**Hafnium-doped crystals that contain oxygen and their calculated substitution energy and gap between filled and empty levels**

For 6 hafnium-doped crystals that contain oxygen we calculated the substitution energy and gap between filled and empty levels with PBEsol in CP2K 2026.2, and the table collects the results.

| crystal | crystal structure | defect | substitution energy (eV) | gap between filled and empty levels (eV) |
|---|---|---|---|---|
| TiO2 | P2_1/c | Hf-doped, cell of 24 atoms | -1.566 | 2.3 |
| La2SeO2 | P-3m1 | Hf-doped, cell of 30 atoms | 1.588 | 0.0 |
| SrTiO3 | I4/mcm | Hf-doped, cell of 40 atoms | -1.096 | 2.1 |
| ZrSiO4 | I4_1/a | Hf-doped, cell of 24 atoms | -0.567 | 4.2 |
| La2Zr2O7 | Fd-3m | Hf-doped, cell of 44 atoms | -0.722 | 3.9 |
| ZrTi2Pb3O9 | Pm | Hf-doped, cell of 30 atoms | -1.492 | 2.2 |

If you scan the gap between filled and empty levels column, the top value belongs to Hf-doped ZrSiO4 with 4.2 eV and the bottom value to Hf-doped La2SeO2 with 0.0 eV. If you look for a relation between the gap between filled and empty levels and the substitution energy here, you won't find a clear one.

We treat the defects as neutral, and the energies refer to exchanging atoms with the pure elements.